For each of 13 films with (101) faces, the workflow calculated the electron affinity, mean nearest-neighbour distance and ionisation energy with r2SCAN, using the unnamed code. The results are collected in the following table.

| crystal | crystal structure | film | electron affinity (eV) | mean nearest-neighbour distance (Å) | ionisation energy (eV) |
|---|---|---|---|---|---|
| CO2(101) | P4_12_12 | 9.9 Å | 4.3 | 1.299 | 9.82 |
| SiO2(101) | rutile | 9.0 Å | 2.3 | 1.677 | 7.25 |
| SrB2C2(101) | I4/mcm | 8.9 Å | 3.0 | 1.736 | 3.57 |
| GeO2(101) | P4_12_12 | 8.2 Å | 4.9 | 1.754 | 8.90 |
| ScVO4(101) | I4_1/a | 4.4 Å | 4.0 | 1.754 | 7.65 |
| YVO4(101) | I4_1/a | 13.7 Å | 2.8 | 1.805 | 6.16 |
| TiO2(101) | I4_1/amd | 3.5 Å | 4.6 | 1.830 | 8.15 |
| CaMoO4(101) | I4_1/a | 14.2 Å | 2.4 | 1.870 | 6.40 |
| GdNbO4(101) | I4_1/a | 9.4 Å | 1.6 | 1.936 | 5.65 |
| LaNbO4(101) | I4_1/a | 14.6 Å | 0.9 | 1.954 | 5.50 |
| HfO2(101) | P4_2/nmc | 11.7 Å | 2.3 | 2.059 | 7.05 |
| LaZnPO(101) | P4/nmm | 7.3 Å | 1.6 | 2.330 | 3.00 |
| BaAlGeF(101) | P4/nmm | 11.6 Å | 2.1 | 2.548 | 2.11 |

- Of the crystals in the table, GeO2(101) has the largest electron affinity, at 4.9 eV, and LaNbO4(101) the smallest electron affinity, at 0.9 eV.
- In general, a larger electron affinity goes along with a higher ionisation energy in these crystals, with some exceptions.
- A counterexample appears with SrB2C2(101) and SiO2(101): with 3.0 eV against 2.3 eV, SrB2C2(101) has the larger electron affinity, and still its ionisation energy is lower, at 3.57 eV compared with 7.25 eV.